Calculated maximum gap near the Fermi level, substitution energy and distance to the site's neighbours for gallium-doped crystals

Calculated values of maximum gap near the Fermi level, substitution energy and distance to the site's neighbours follow for 12 gallium-doped crystals. Method: r2SCAN. Program: VASP.

```
crystal    crystal structure                      defect  max. gap near the Fermi level (eV)  substitution energy (eV)  mean distance to neighbours (Å)
SiGeSn2O8               Cmmm  Ga-doped, cell of 48 atoms                                 2.3                     0.984                            1.998
Ba2SnO4                 Pbam  Ga-doped, cell of 28 atoms                                 2.7                     1.358                            2.344
SiGe             zinc blende  Ga-doped, cell of 32 atoms                                 0.8                     0.146                            2.426
BaSi6N8O                Imm2  Ga-doped, cell of 32 atoms                                 4.4                     4.218                            1.855
Si3Ge                 Pmc2_1  Ga-doped, cell of 32 atoms                                 0.3                     0.503                            2.392
ScAlO3                   R32  Ga-doped, cell of 40 atoms                                 4.9                     3.017                            2.018
Cu2ZnSnS4                I-4  Ga-doped, cell of 32 atoms                                 0.7                    -0.782                            2.303
Si5Ge7                  P3m1  Ga-doped, cell of 36 atoms                                 0.4                     0.240                            2.423
TiSiC2                P6_3mc  Ga-doped, cell of 32 atoms                                 1.2                     2.158                            2.042
ZnGeO3                   R3c  Ga-doped, cell of 40 atoms                                 2.1                     0.699                            1.947
Pb3O4                   Pbam  Ga-doped, cell of 28 atoms                                 1.1                    -0.149                            2.322
WSnO4                  P2_13  Ga-doped, cell of 24 atoms                                 1.6                     0.926                            1.927
```

In most cases, a larger maximum gap near the Fermi level goes with a higher substitution energy. An exception: Ga-doped Pb3O4 has a larger maximum gap near the Fermi level than Ga-doped Si3Ge (1.1 eV, 0.3 eV), but a lower substitution energy (-0.149 eV, 0.503 eV).

The defect energies assume neutral defects. Atoms added or removed come from or go to the pure elements.